This table covers 11 crystals of space group Cm. Their band gaps were calculated in VASP 6.6.1 at the r2SCAN level. Prior to these calculations, each structure was relaxed using r2SCAN+D3(BJ). The mean atomic mass is not a calculated result but follows from the formula.

| crystal | band gap (eV) | mean atomic mass (u) |
|---|---|---|
| GeSnBi4Te8 | 0.268 | 146.29 |
| WMoSe4 | 1.048 | 99.28 |
| ZrHfTiTe2Se4 | 0.000 | 98.74 |
| In4TeSe2S | 0.843 | 97.11 |
| Sc2Te2S | 0.292 | 75.43 |
| NbW3S8 | 0.000 | 75.08 |
| NbPS4 | 0.740 | 42.02 |
| B2AsN | 0.000 | 27.64 |
| Al3B3SbN5 | 0.000 | 25.43 |
| AlB4P2N3 | 1.056 | 17.42 |
| B2PN | 0.000 | 16.65 |

Compare WMoSe4 and AlB4P2N3. Their band gaps are close, 1.048 eV and 1.056 eV, yet their mean atomic masses are 99.28 u and 17.42 u. In this table, band gap and mean atomic mass show no clear relation.